The table lists density, formation energy and volume per atom for 16 crystals of space group Pm, calculated with PET-OMat-S+D3(BJ) in UPET 0.3.1.

| crystal | density (g/cm³) | formation energy (eV/atom) | volume per atom (Å³) |
|---|---|---|---|
| Al3In2B3N8 | 4.9 | -0.76 | 9.7 |
| SiGe5N8 | 4.9 | -0.37 | 12.1 |
| Y3Al3In2N8 | 5.1 | -1.12 | 14.0 |
| Al2Ga2AsP3 | 3.6 | -0.45 | 20.8 |
| ScAl2GaP4 | 2.8 | -0.58 | 21.4 |
| Al8Se5S3 | 3.1 | -0.74 | 23.5 |
| Sr2Al3InS8 | 3.2 | -1.46 | 23.5 |
| NbBiSe2S2 | 5.9 | -0.58 | 24.5 |
| Zn2TeSe | 5.5 | -0.51 | 25.3 |
| Ga3InSe4 | 5.2 | -0.53 | 25.6 |
| Cd3HgSeS3 | 5.6 | -0.53 | 26.2 |
| Bi2SeS2 | 7.0 | -0.43 | 26.5 |
| Bi4Se5S | 7.5 | -0.40 | 27.9 |
| Cd3HgSe4 | 6.1 | -0.45 | 28.9 |
| Bi2Sb2Te5Se | 7.2 | -0.20 | 32.0 |
| Bi3SbTe5Se | 7.5 | -0.21 | 32.4 |

- In this table, a larger volume per atom usually comes with a higher density.
- An exception: ScAl2GaP4 has a larger volume per atom than Al3In2B3N8 (21.4 Å³ against 9.7 Å³), yet its density is lower (2.8 g/cm³ against 4.9 g/cm³).
- Mean atomic mass in u divided by volume per atom in Å³ gives the density once multiplied by 1.6605, which yields g/cm³.
- The volume per atom is largest for Bi3SbTe5Se (32.4 Å³) and smallest for Al3In2B3N8 (9.7 Å³).